# Crystals that contain aluminium: Young's modulus and longitudinal speed of sound

The following table contains Young's modulus and longitudinal speed of sound for 11 crystals that contain aluminium. The values were calculated with MACE at the MACE-MPA-0 level.

```
crystal	Young's modulus (GPa)	longitudinal speed of sound (km/s)
AlAg3 (Cu3Au type)	70.06	3.7
Al2In3As5 (Imm2)	66.95	4.5
AlCdS2Cl (P2/m)	51.44	4.5
AlGa3SbAs3 (Cm)	75.54	4.5
Al3CuAg (R3m)	77.96	4.9
AlGaTlP3 (Imm2)	86.77	5.1
Al3Ga2As4P (Imm2)	95.17	5.7
Sc2AlBiO6 (R-3)	170.93	6.5
Al6Ni3Ag (P-3m1)	177.12	6.6
YAlO3 (R-3)	183.57	7.5
Sc8AlInN10 (P-1)	342.19	9.1
```

The longitudinal speed of sound ranges from 3.7 km/s for AlAg3 to 9.1 km/s for Sc8AlInN10. The longitudinal speed of sound is mostly higher where the Young's modulus is higher. An exception is formed by AlAg3 and AlCdS2Cl: the Young's modulus of AlAg3 (70.06 GPa) is higher than that of AlCdS2Cl (51.44 GPa), yet its longitudinal speed of sound (3.7 km/s) is lower than that of AlCdS2Cl (4.5 km/s).